Crystals that contain antimony: shear modulus, heat capacity at 300 K, Grüneisen parameter and bulk modulus

The table below lists the shear modulus, heat capacity at 300 K, Grüneisen parameter and bulk modulus of 14 crystals that contain antimony, as calculated with PBEsol in VASP 6.6.1.

| crystal | shear modulus (GPa) | isobaric heat capacity at 300 K (J/(K·mol of atoms)) | Grüneisen parameter at 300 K | bulk modulus (GPa) |
|---|---|---|---|---|
| SrCd2Sb2 (P-3m1) | 18.19 | 24.87 | 1.32 | 43 |
| Mg2AgAuSb2 (P-4m2) | 23.85 | 24.68 | 1.84 | 73 |
| La4Sb3P (Pm-3m) | 33.78 | 24.69 | 1.73 | 62 |
| Ga2BSb3 (P3m1) | 37.66 | 22.88 | 0.84 | 62 |
| Ga4SbN3 (P-43m) | 40.60 | 21.57 | 1.02 | 118 |
| SrCa2SbN (P4/mmm) | 47.95 | 23.42 | 1.41 | 58 |
| ZrRuSb (half-Heusler) | 49.69 | 24.97 | 1.72 | 151 |
| LuYPt2Sb2 (P-4m2) | 53.88 | 24.47 | 1.81 | 113 |
| LuPtSb (half-Heusler) | 55.02 | 24.56 | 1.79 | 116 |
| Sc4NiPd3Sb4 (P-43m) | 55.68 | 23.87 | 1.68 | 112 |
| Sc4SbP3 (Pm-3m) | 56.93 | 22.97 | 1.58 | 93 |
| AlBSbP (P3m1) | 58.02 | 19.79 | 0.58 | 91 |
| AlB2SbP2 (P3m1) | 72.73 | 18.76 | 0.65 | 107 |
| Nb4Fe3RuSb4 (P-43m) | 81.32 | 23.17 | 1.63 | 184 |

Of all the entries, ZrRuSb shows the highest heat capacity at 300 K (24.97 J/(K·mol of atoms)) and AlB2SbP2 the lowest (18.76 J/(K·mol of atoms)). A higher heat capacity at 300 K is usually accompanied by a larger Grüneisen parameter in this table. Not every crystal fits. SrCd2Sb2 has a higher heat capacity at 300 K than LuYPt2Sb2 (24.87 J/(K·mol of atoms) against 24.47 J/(K·mol of atoms)), but a smaller Grüneisen parameter (1.32 against 1.81). A similar heat capacity at 300 K does not imply a similar Grüneisen parameter: Ga2BSb3 and Sc4SbP3 have heat capacities at 300 K of 22.88 J/(K·mol of atoms) and 22.97 J/(K·mol of atoms) but Grüneisen parameters of 0.84 and 1.58.